Computed gap between filled and empty levels and maximum atomic spin moment, hydrogen-doped crystals

The gap between filled and empty levels and maximum atomic spin moment shown here were calculated for 17 hydrogen-doped crystals with the unnamed code at the PBEsol level.

```
crystal  crystal structure                     defect  gap between filled and empty levels (eV)  max. spin moment of an atom (μB)
VTlO3                 Pbcm  H-doped, cell of 40 atoms                                      0.51                              0.54
MgAl2O4               Cmcm  H-doped, cell of 70 atoms                                      0.81                              0.11
SrSiO3    cubic perovskite  H-doped, cell of 40 atoms                                      0.04                              0.15
HfO2                Pca2_1  H-doped, cell of 24 atoms                                      0.08                              0.09
Ca2SiO4             I4/mmm  H-doped, cell of 35 atoms                                      0.00                              0.10
SiO2                  C2/c  H-doped, cell of 36 atoms                                      1.13                              0.13
Y2O3                  Ia-3  H-doped, cell of 40 atoms                                      0.51                              0.06
GeNi2O4             spinel  H-doped, cell of 28 atoms                                      0.12                              1.57
CaSeO4              I4_1/a  H-doped, cell of 24 atoms                                      0.88                              0.37
Si2N2O              Cmc2_1  H-doped, cell of 60 atoms                                      0.73                              0.11
TaNbO5                P2/m  H-doped, cell of 28 atoms                                      0.09                              0.11
ThO2              fluorite  H-doped, cell of 24 atoms                                      0.00                              0.04
BeO               P4_2/mnm  H-doped, cell of 64 atoms                                      1.09                              0.07
GeO2                P3_121  H-doped, cell of 27 atoms                                      0.36                              0.10
LiNbO3                 R-3  H-doped, cell of 40 atoms                                      0.40                              0.21
Y2Si2O7             P2_1/m  H-doped, cell of 44 atoms                                      0.91                              0.09
ZrSiO4            I4_1/amd  H-doped, cell of 36 atoms                                      0.16                              0.19
```

The maximum atomic spin moment ranges from 0.04 μB for H-doped ThO2 to 1.57 μB for H-doped GeNi2O4. The table shows no clear relation between maximum atomic spin moment and gap between filled and empty levels.